The table below lists the volume per atom and effective hole mass of 10 crystals of space group I-4m2, as calculated with PBEsol in VASP.

| crystal | volume per atom (Å³) | hole mass (mₑ) |
|---|---|---|
| Ga2In3P5 | 23.18 | 0.2 |
| BeCd2Te2S | 26.75 | 0.2 |
| Ga5In2N7 | 12.45 | 0.2 |
| ZrHfTi2O8 | 12.09 | 3.4 |
| YScP2O8 | 11.19 | 2.7 |
| HfTi2GeO8 | 11.48 | 1.8 |
| Cd5Se4S | 27.52 | 0.2 |
| B3AsP2 | 12.22 | 0.3 |
| AlB2PN2 | 9.30 | 0.4 |
| SnSiO4 | 11.21 | 2.8 |

A larger effective hole mass is, for the most part, accompanied by a smaller volume per atom. The comparison of ZrHfTi2O8 with AlB2PN2 runs against this tendency. Although the effective hole mass of ZrHfTi2O8 is larger, at 3.4 mₑ compared with 0.4 mₑ, its volume per atom of 12.09 Å³ is larger than the 9.30 Å³ of AlB2PN2.

A distinction can be drawn between the 4 crystals that contain oxygen, with a mean volume per atom of 11.49 Å³, and the rest, with 18.57 Å³. Among all entries, the volume per atom is largest for Cd5Se4S, with 27.52 Å³, and smallest for AlB2PN2, with 9.30 Å³.

The present calculations do not address whether all of these crystals can be made. Certain of them exist only on paper.